# Summary of computed minimum optical phonon frequency, elastic constant C44, elastic constant C12 and formation energy for crystals of three elements

Listed below are the minimum optical phonon frequency, elastic constant C44, elastic constant C12 and formation energy of 7 crystals of three elements, each computed at the PET-OMat-S level with UPET.

```
crystal   structure  min. optical phonon at Γ (cm⁻¹)  C44 (GPa)  C12 (GPa)  formation energy (eV/atom)
Na3CuI4        R-3m                              -52          1       70.9                      -1.004
Al6Ni2Ru      P-3m1                               78         33       88.1                      -0.395
Al3P2N         P3m1                               90         43       60.0                      -0.607
Fe2NiPt      I4/mmm                              156        187       61.7                      -0.162
TiAlN2       P4/mmm                              256        145       96.8                      -1.362
Ti4SiN3    P6_3/mmc                               72        155      134.4                      -1.520
Mg4GaNi5       P4/m                               87         75       47.0                      -0.225
```

With -0.162 eV/atom, Fe2NiPt showed the highest formation energy of all entries. At the other end, the formation energy of Ti4SiN3 was -1.520 eV/atom. Crystals with a higher elastic constant C12 generally had a lower formation energy, although the trend was not strict. Compared with Na3CuI4, Al6Ni2Ru had a higher elastic constant C12 (88.1 GPa against 70.9 GPa) but a higher formation energy (-0.395 eV/atom against -1.004 eV/atom), contrary to the trend. Where a phonon frequency appears as a negative value in the table, it stands for an imaginary frequency. Such frequencies indicated that the structure in this form was not stable.